Results for crystals of three elements: density, Young's modulus, elastic constant C13 and linear thermal expansion coefficient at 300 K

Calculations with PET-OMAD-S in UPET gave the density, Young's modulus, elastic constant C13 and linear thermal expansion coefficient at 300 K of 10 crystals of three elements, which are listed in the table.

| crystal | density (g/cm³) | Young's modulus (GPa) | C13 (GPa) | linear thermal expansion at 300 K (×10⁻⁶/K) |
|---|---|---|---|---|
| KInTe2 (I4/mcm) | 5.104 | 27 | 8 | 20.8 |
| MgCd2Te3 (I-4m2) | 5.153 | 32 | 34 | 6.4 |
| ZnHgSe2 (R3m) | 6.917 | 53 | 38 | 4.3 |
| Cd2SnS3 (P-3m1) | 5.809 | 76 | 54 | 23.2 |
| Ga2BSb3 (P3m1) | 5.781 | 80 | 35 | 6.2 |
| Al2AsP (R-3m) | 3.914 | 112 | 70 | 12.4 |
| HgAs2O6 (P-31m) | 7.042 | 115 | 73 | 7.1 |
| Ga2PN (R3m) | 4.945 | 144 | 64 | 6.6 |
| GeSnO4 (I4_1/a) | 6.816 | 145 | 122 | 7.7 |
| Ti2RuMo (P4/mmm) | 8.284 | 153 | 124 | 7.9 |

Crystals with a higher elastic constant C13 mostly had a higher Young's modulus as well. ZnHgSe2 and Ga2BSb3 went against this tendency. ZnHgSe2 had the higher elastic constant C13 (38 GPa against 35 GPa), yet its Young's modulus (53 GPa) was lower than that of Ga2BSb3 (80 GPa). The highest Young's modulus in the table belonged to Ti2RuMo (153 GPa), the lowest to KInTe2 (27 GPa).